Here we turn to 8 films with (11-20) faces, whose surface energy and ionisation energy were calculated with PBEsol. All calculations were made in VASP, and the table below sets out the results.

| crystal | crystal structure | film | surface energy (J/m²) | ionisation energy (eV) |
|---|---|---|---|---|
| CdSnP2(11-20) | P3m1 | 4.1 Å | 0.428 | 5.567 |
| Ga3In2As5(11-20) | R3m | 4.1 Å | 0.478 | 5.208 |
| MgZn2CdS4(11-20) | P3m1 | 5.9 Å | 0.490 | 6.112 |
| CdPb3S4(11-20) | R-3m | 6.1 Å | 0.519 | 4.747 |
| ZnCd2HgO4(11-20) | P3m1 | 5.2 Å | 0.618 | 5.691 |
| SrCa3O4(11-20) | R-3m | 6.9 Å | 1.374 | 3.593 |
| ScGaN2(11-20) | P3m1 | 8.4 Å | 1.443 | 4.399 |
| YAlN2(11-20) | R-3m | 8.0 Å | 2.150 | 3.165 |

Of all the crystals in the table, YAlN2(11-20) has the highest surface energy, 2.150 J/m², and CdSnP2(11-20) the lowest, 0.428 J/m². A higher surface energy mostly goes together with a lower ionisation energy in this table, although some crystals depart from this. One departure from the rule is found in MgZn2CdS4(11-20), whose surface energy of 0.490 J/m² is higher than the 0.428 J/m² of CdSnP2(11-20), while its ionisation energy of 6.112 eV is higher than the 5.567 eV of CdSnP2(11-20). Averaged over the 4 crystals that contain cadmium, the surface energy comes to 0.514 J/m², compared with 1.361 J/m² for the rest.